Calculated values: density and volume per atom of crystals that contain molybdenum

For 15 crystals that contain molybdenum, the density and volume per atom given below were calculated with PBE using VASP.

| crystal | structure | density (g/cm³) | volume per atom (Å³) |
|---|---|---|---|
| HfMoTe5 | P3m1 | 7.7 | 28.11 |
| EuMoN2 | P6/mmm | 5.9 | 19.47 |
| VMo3S8 | R-3m | 3.7 | 22.00 |
| CdCu3Mo | Pm-3m | 6.4 | 20.85 |
| Ta4Mo | P4/mmm | 8.8 | 31.11 |
| In3Mo3Te | Pm-3m | 7.7 | 23.49 |
| Ba2Mo | P6/mmm | 6.4 | 31.91 |
| PtMoGe4 | P2_1/m | 9.4 | 17.05 |
| Mo2Cl3 | P-3m1 | 4.4 | 22.30 |
| MoSe3 | P-62m | 4.7 | 29.21 |
| TiMoSe3 | cubic perovskite | 5.3 | 24.02 |
| MoSi2 | Cmmm | 4.4 | 19.31 |
| Mo3Si | ReO3 type | 5.6 | 23.50 |
| Hf2Mo | R-3m | 12.3 | 20.39 |
| MoS2 | rutile | 4.8 | 18.55 |

The volume per atom is largest for Ba2Mo, with 31.91 Å³, and smallest for PtMoGe4, with 17.05 Å³. The table shows no clear relation between the density and the volume per atom. A crystal's density is the ratio of the mean atomic mass to the volume per atom. For masses in u and volumes in Å³, this ratio multiplied by 1.6605 yields g/cm³.